The following table summarises minimum direct gaps for 8 crystals that contain arsenic. The values were computed in GPAW 26.7.0 at the HSE06@PBE level. The crystal structures had been relaxed beforehand with r2SCAN. Mean atomic masses are given for reference and were obtained from the formulae, not from the calculations.

```
crystal      structure  minimum direct gap (eV)  mean atomic mass (u)
Al3In2SbAs4         Cm                    0.932                    73
GaAlAs2            R3m                    1.614                    62
Tl3AsS3            R3m                    1.674                   112
AlGa2As2P         P3m1                    1.880                    58
Zn2Ge2AsP3          C2                    1.928                    55
Al5AsP4            I-4                    2.681                    33
K2NaAsCl6        Fm-3m                    4.247                    39
B3AsO6              C2                    6.521                    20
```

The minimum direct gap and the mean atomic mass tend to move in opposite directions, a larger minimum direct gap usually being accompanied by a lower mean atomic mass. An exception is seen for Tl3AsS3 and Al3In2SbAs4: Tl3AsS3 has the larger minimum direct gap of the two (1.674 eV against 0.932 eV), yet its mean atomic mass is higher (112 u against 73 u). For B3AsO6, a minimum direct gap of 6.521 eV is obtained, the largest in the table. The smallest, 0.932 eV, is obtained for Al3In2SbAs4.